This table covers 11 films that contain germanium. For each one it gives the band gap, electron affinity and ionisation energy. We calculated these with PW91, using SIESTA 5.4.2. Before these calculations, the structures had been relaxed with a different method, PBE.

```
crystal          crystal structure             film  band gap (eV)  electron affinity (eV)  ionisation energy (eV)
SiGe(110)              zinc blende  4.0 Å, H-capped            2.3                    2.79                    5.05
SiGe2(100)                  Pmn2_1  8.0 Å, H-capped            1.4                    3.25                    4.61
Si5Ge(11-20)                  P3m1  7.8 Å, H-capped            1.3                    3.51                    4.77
Si4GeSn(010)                  Imm2  6.1 Å, H-capped            1.1                    3.52                    4.65
GeSe2(010)                    Fdd2           22.1 Å            1.0                    4.65                    5.68
Ba6SiGeI4(010)                Fdd2            3.6 Å            0.9                    1.00                    1.91
Si2GeC(11-20)                  R3m            3.6 Å            0.8                    4.04                    4.88
Ge2SnTe2Se(010)                 Cm            4.2 Å            0.8                    3.87                    4.65
HfGeO4(100)                   Cmmm           16.5 Å            0.8                    6.96                    7.71
GeSnO4(010)                   Cmmm           10.0 Å            0.7                    6.37                    7.12
Si3Ge4Sn2C(010)                 Cm            3.9 Å            0.7                    4.17                    4.85
```

There is a trend in the table. Crystals with a larger band gap tend to have a smaller electron affinity. An exception is Si5Ge(11-20). Its band gap is larger than that of Ba6SiGeI4(010), at 1.3 eV against 0.9 eV. Its electron affinity is larger, though, at 3.51 eV against 1.00 eV.